Films that contain lithium: calculated work function and density of states near the Fermi level

Using VASP at the r2SCAN level, we calculated the work function and density of states near the Fermi level of 19 films that contain lithium. The results are tabulated below. The geometries used here were obtained from an earlier relaxation with PBEsol.

```json
[
  {"crystal": "LiMgSb(110)", "crystal structure": "half-Heusler", "film": "20.1 Å", "work function (eV)": 2.694, "DOS within 0.2 eV of the Fermi level (states/eV per atom)": 0.11},
  {"crystal": "Li4RhH4(001)", "crystal structure": "I4/m", "film": "6.0 Å", "work function (eV)": 3.097, "DOS within 0.2 eV of the Fermi level (states/eV per atom)": 0.13},
  {"crystal": "LiC6(10-10)", "crystal structure": "P6/mmm", "film": "3.7 Å", "work function (eV)": 6.430, "DOS within 0.2 eV of the Fermi level (states/eV per atom)": 0.17},
  {"crystal": "Li2Si(11-20)", "crystal structure": "R-3m", "film": "6.5 Å", "work function (eV)": 3.544, "DOS within 0.2 eV of the Fermi level (states/eV per atom)": 0.24},
  {"crystal": "LiSn2As2(11-20)", "crystal structure": "R-3m", "film": "4.0 Å", "work function (eV)": 4.187, "DOS within 0.2 eV of the Fermi level (states/eV per atom)": 0.25},
  {"crystal": "LiAuSn2(10-10)", "crystal structure": "P-3m1", "film": "7.5 Å", "work function (eV)": 3.590, "DOS within 0.2 eV of the Fermi level (states/eV per atom)": 0.33},
  {"crystal": "Li5Cd2Pd7(11-20)", "crystal structure": "–", "film": "10 Å, Cd at the surface", "work function (eV)": 4.264, "DOS within 0.2 eV of the Fermi level (states/eV per atom)": 0.34},
  {"crystal": "LiZn2HgP2(110)", "crystal structure": "–", "film": "8 Å, Hg at the surface", "work function (eV)": 5.014, "DOS within 0.2 eV of the Fermi level (states/eV per atom)": 0.34},
  {"crystal": "LiAu2Hg(0001)", "crystal structure": "–", "film": "7 Å, Au at the surface", "work function (eV)": 4.294, "DOS within 0.2 eV of the Fermi level (states/eV per atom)": 0.35},
  {"crystal": "Li4Cd2AgHg(110)", "crystal structure": "–", "film": "9 Å, Hg at the surface", "work function (eV)": 3.860, "DOS within 0.2 eV of the Fermi level (states/eV per atom)": 0.40},
  {"crystal": "LiAl2Rh(110)", "crystal structure": "Heusler", "film": "8.5 Å", "work function (eV)": 3.837, "DOS within 0.2 eV of the Fermi level (states/eV per atom)": 0.41},
  {"crystal": "Li2InAg(110)", "crystal structure": "F-43m", "film": "6.9 Å", "work function (eV)": 3.779, "DOS within 0.2 eV of the Fermi level (states/eV per atom)": 0.41},
  {"crystal": "Li2GaRh(110)", "crystal structure": "F-43m", "film": "4.2 Å", "work function (eV)": 3.423, "DOS within 0.2 eV of the Fermi level (states/eV per atom)": 0.42},
  {"crystal": "Li2AgGe(110)", "crystal structure": "Heusler", "film": "4.4 Å", "work function (eV)": 3.222, "DOS within 0.2 eV of the Fermi level (states/eV per atom)": 0.44},
  {"crystal": "Li2Mg(0001)", "crystal structure": "–", "film": "15 Å, Mg at the surface", "work function (eV)": 3.977, "DOS within 0.2 eV of the Fermi level (states/eV per atom)": 0.49},
  {"crystal": "Li2CdAg(110)", "crystal structure": "–", "film": "9 Å, Ag at the surface", "work function (eV)": 3.785, "DOS within 0.2 eV of the Fermi level (states/eV per atom)": 0.51},
  {"crystal": "Li2Mn(0001)", "crystal structure": "–", "film": "15 Å, Mn at the surface", "work function (eV)": 3.636, "DOS within 0.2 eV of the Fermi level (states/eV per atom)": 0.57},
  {"crystal": "LiZr(100)", "crystal structure": "P4/nmm", "film": "6.0 Å", "work function (eV)": 3.064, "DOS within 0.2 eV of the Fermi level (states/eV per atom)": 1.07},
  {"crystal": "Li2Ag4Pd21(10-11)", "crystal structure": "–", "film": "11 Å, Li at the surface", "work function (eV)": 4.306, "DOS within 0.2 eV of the Fermi level (states/eV per atom)": 1.24}
]
```

Within this set, knowing the density of states near the Fermi level of a crystal says little about its work function. LiC6(10-10) tops the table for work function with 6.430 eV, while LiMgSb(110) comes last with 2.694 eV.